Crystals with the rock-salt structure that contain phosphorus, calculated lattice parameter a and elastic constant C11

Unnamed-code calculations with PBEsol gave the lattice parameter a and elastic constant C11 of the 6 crystals with the rock-salt structure that contain phosphorus set out in the table.

| crystal | a (Å) | C11 (GPa) |
|---|---|---|
| InP | 5.458 | 167 |
| GdP | 5.652 | 212 |
| ScP | 5.250 | 241 |
| YP | 5.603 | 221 |
| TiP | 4.930 | 362 |
| LaP | 5.979 | 180 |

For elastic constant C11, the extremes are TiP at 362 GPa and InP at 167 GPa, the former being the highest and the latter the lowest in the set. On the whole, crystals with a larger lattice parameter a have a lower elastic constant C11. The tendency is not without exceptions. Compare GdP and InP. Although GdP has the larger lattice parameter a (5.652 Å, with 5.458 Å for InP), its elastic constant C11 is higher, at 212 GPa against 167 GPa. With just one element replaced by the next in its group, the elastic constant C11 goes down step by step: ScP 241 GPa, YP 221 GPa, LaP 180 GPa.